The table below lists the mean nearest-neighbour distance and formation energy I have calculated so far for 9 crystals of space group P3m1 that contain nitrogen, using PBEsol in VASP. The column of mean atomic mass is derived from the formula of each crystal rather than calculated.

```
crystal,mean atomic mass (u),mean nearest-neighbour distance (Å),formation energy (eV/atom)
TaWMo3N5,72,2.1636,-0.647
Al2In2Sb2PN,72,2.3274,-0.051
In6PN5,66,2.1898,0.021
VCrWN3,55,2.0683,-0.823
AlIn2N3,50,2.0171,-0.415
B8Sb3As4N,48,2.0329,0.334
ZrNb4AlN6,48,2.1514,-1.320
MgMoN2,37,2.1099,-0.699
MnSiN2,28,1.7738,-0.671
```

As far as I can see, the mean atomic mass tends to follow the mean nearest-neighbour distance: where the mean nearest-neighbour distance is larger, the mean atomic mass is usually higher too. The trend does not hold for MgMoN2 and AlIn2N3. Although the mean nearest-neighbour distance of MgMoN2 is larger (2.1099 Å compared with 2.0171 Å), its mean atomic mass of 37 u is lower than the 50 u of AlIn2N3. The mean nearest-neighbour distance ranges from 1.7738 Å for MnSiN2 to 2.3274 Å for Al2In2Sb2PN. The mean nearest-neighbour distance of TaWMo3N5, 2.1636 Å, is close to that of ZrNb4AlN6, 2.1514 Å. The mean atomic mass is not, since I get 72 u and 48 u.